**Crystals of space group I-4m2 that contain sulfur, with band gap and elastic constant C44**

We calculated the band gap and elastic constant C44 of 13 crystals of space group I-4m2 that contain sulfur with r2SCAN, using the unnamed code. The table collects the results.

| crystal | band gap (eV) | C44 (GPa) |
|---|---|---|
| LiIn2BiS2 | 0.000 | 21 |
| Hg5Se2S3 | 0.000 | 21 |
| ZnHg4S5 | 0.162 | 25 |
| MgHg4S5 | 0.383 | 24 |
| Cd2HgSe2S | 0.504 | 22 |
| ZrHfS4 | 0.753 | 26 |
| Ga2CuPS2 | 0.779 | 57 |
| Cd5Se2S3 | 1.256 | 24 |
| ZnCd2Se2S | 1.325 | 28 |
| BeCd2Se2S | 1.722 | 29 |
| MgCd2Se2S | 1.849 | 24 |
| Zn5Se2S3 | 2.235 | 46 |
| Mg2Cd3S5 | 2.342 | 28 |

Crystals with a higher elastic constant C44 mostly have a larger band gap too. Compare Ga2CuPS2 and MgCd2Se2S. The elastic constant C44 of Ga2CuPS2 is higher, 57 GPa against 24 GPa, but its band gap is smaller: 0.779 eV against 1.849 eV. ZnHg4S5 against Cd2HgSe2S is another exception. ZnHg4S5 has the higher elastic constant C44, 25 GPa against 22 GPa, yet its band gap is smaller: 0.162 eV against 0.504 eV. Averaged over the 4 crystals that contain mercury, the band gap is 0.262 eV. Over the remaining ones it is 1.362 eV. The band gap falls steadily down the group: Zn5Se2S3 2.235 eV, Cd5Se2S3 1.256 eV, Hg5Se2S3 0.000 eV.